Below are 17 films that contain aluminium. For each one the table gives the ionisation energy, band gap and electron affinity, as calculated with LDA in Quantum ESPRESSO. The structures used here had been relaxed beforehand with a different method, PBEsol.

| crystal | crystal structure | film | ionisation energy (eV) | band gap (eV) | electron affinity (eV) |
|---|---|---|---|---|---|
| Al2O3(11-20) | R-3c | 9.6 Å | 7.3 | 3.2 | 4.03 |
| Al2Si2O7(001) | – | 9 Å, Al at the surface | 7.3 | 4.7 | 2.53 |
| AlGaSi2O7(001) | – | 9 Å, Ga at the surface | 7.1 | 4.0 | 3.10 |
| ScAlMgO4(11-20) | R3m | 8.1 Å | 6.0 | 3.6 | 2.36 |
| AlAgSe2(110) | I-42d | 10.4 Å | 6.0 | 1.6 | 4.41 |
| Al4GaP5(11-20) | R3m | 7.7 Å | 5.8 | 1.2 | 4.62 |
| Al5As3P2(100) | I-4m2 | 5.9 Å | 5.6 | 0.2 | 5.36 |
| AlInSi2O7(001) | – | 9 Å, In at the surface | 5.4 | 2.1 | 3.30 |
| Al5SbAs4(11-20) | R3m | 8.2 Å | 5.4 | 0.9 | 4.49 |
| AlGa2As3(11-20) | – | 8 Å, As at the surface | 5.3 | 1.0 | 4.33 |
| AlGa4As4P(100) | I-4m2 | 8.0 Å | 5.3 | 0.9 | 4.34 |
| InAlSb2(11-20) | R3m | 4.5 Å | 5.2 | 1.2 | 4.00 |
| AlInSbP(11-20) | R3m | 8.4 Å | 5.1 | 0.9 | 4.28 |
| AlBAsN(11-20) | R3m | 9.8 Å | 4.9 | 0.7 | 4.25 |
| Al2Ga4Sb3As3(11-20) | – | 8 Å, Sb at the surface | 4.7 | 0.4 | 4.27 |
| ScAlN2(110) | P4/mmm | 8.6 Å | 3.9 | 1.3 | 2.67 |
| ScAlSi2O7(001) | – | 9 Å, Sc at the surface | 3.7 | 2.5 | 1.21 |

Of all entries, Al2Si2O7(001) has the largest band gap at 4.7 eV, and Al5As3P2(100) has the smallest band gap at 0.2 eV. A larger electron affinity mostly comes with a smaller band gap in this table, though not in every case. Exceptions exist. For Al4GaP5(11-20), the electron affinity is 4.62 eV and the band gap 1.2 eV, for Al2Ga4Sb3As3(11-20) they are 4.27 eV and 0.4 eV, so the electron affinity of Al4GaP5(11-20) is larger while its band gap is larger. Likewise, the electron affinity of AlAgSe2(110) (4.41 eV) is larger than that of AlBAsN(11-20) (4.25 eV), yet the band gap of AlAgSe2(110) is larger, at 1.6 eV against 0.7 eV. The 6 crystals that contain oxygen have a mean band gap of 3.4 eV. The rest average 0.9 eV. A similar electron affinity does not guarantee a similar band gap. For Al2O3(11-20) the values are 4.03 eV and 3.2 eV, for InAlSb2(11-20) they are 4.00 eV and 1.2 eV.